Point defects in crystals that contain barium: computed maximum gap near the Fermi level and distance to the site's neighbours

For 9 point defects in crystals that contain barium, the maximum gap near the Fermi level and distance to the site's neighbours given here come from PBE calculations run in VASP 6.6.1.

```
crystal,crystal structure,defect,max. gap near the Fermi level (eV),mean distance to neighbours (Å)
BaTi2PbO6,Imm2,25% Fe,0.5,1.87
Ba2HfTiO6,Fm-3m,"Zr-doped, cell of 40 atoms",2.4,2.11
Ba2TiSnO6,P4mm,"N-doped, cell of 40 atoms",1.8,2.12
Ba2ZrSnO6,P4/mmm,"Sc-doped, cell of 40 atoms",2.0,2.13
BaMgMnO3,Imm2,"Li-doped, cell of 36 atoms",1.0,2.16
Ba2TaBiO6,R-3,"Sn-doped, cell of 40 atoms",0.6,2.29
BaZrO3,P4/mmm,"16.7% Cl, +1.5% biaxial strain in the (001) plane",2.9,2.41
BaTiO3,Amm2,"16.7% Cl, +0.5% biaxial strain in the (001) plane",1.8,2.43
BaMg2Bi2,P-3m1,"La-doped, cell of 30 atoms",0.5,3.43
```

The table gives no sign of a systematic relation between maximum gap near the Fermi level and distance to the site's neighbours.